**Results for crystals of space group Pbam: band gap, density and volume per atom**

For 10 crystals of space group Pbam, band gap, density and volume per atom were calculated with PBEsol in VASP and are given in the table. The mean atomic mass was derived from the formula alone.

```json
[
  {"crystal": "Al3Pt5", "band gap (eV)": 0.000, "density (g/cm³)": 15.2, "mean atomic mass (u)": 132, "volume per atom (Å³)": 14.39},
  {"crystal": "Ga2Rh5As", "band gap (eV)": 0.000, "density (g/cm³)": 11.0, "mean atomic mass (u)": 91, "volume per atom (Å³)": 13.72},
  {"crystal": "V2Se5", "band gap (eV)": 0.000, "density (g/cm³)": 5.2, "mean atomic mass (u)": 71, "volume per atom (Å³)": 22.51},
  {"crystal": "Cs2HgS2", "band gap (eV)": 2.229, "density (g/cm³)": 4.9, "mean atomic mass (u)": 106, "volume per atom (Å³)": 36.16},
  {"crystal": "Cu2SnO4", "band gap (eV)": 0.000, "density (g/cm³)": 6.7, "mean atomic mass (u)": 44, "volume per atom (Å³)": 11.04},
  {"crystal": "Al3Pd5", "band gap (eV)": 0.000, "density (g/cm³)": 9.0, "mean atomic mass (u)": 77, "volume per atom (Å³)": 14.11},
  {"crystal": "Ru5Si3", "band gap (eV)": 0.000, "density (g/cm³)": 9.6, "mean atomic mass (u)": 74, "volume per atom (Å³)": 12.76},
  {"crystal": "Na2CdCl4", "band gap (eV)": 3.634, "density (g/cm³)": 3.1, "mean atomic mass (u)": 43, "volume per atom (Å³)": 23.13},
  {"crystal": "Cs2HgSe2", "band gap (eV)": 1.863, "density (g/cm³)": 5.2, "mean atomic mass (u)": 125, "volume per atom (Å³)": 39.89},
  {"crystal": "Cs2HgTe2", "band gap (eV)": 1.756, "density (g/cm³)": 5.1, "mean atomic mass (u)": 144, "volume per atom (Å³)": 46.90}
]
```

In most pairs of crystals, the one with the larger volume per atom also had the larger band gap. Cs2HgTe2 and Na2CdCl4 did not fit the tendency. Cs2HgTe2 had the larger volume per atom, 46.90 Å³ against 23.13 Å³, and still the smaller band gap, 1.756 eV against 3.634 eV.

PBEsol band gaps tend to be smaller than the measured ones.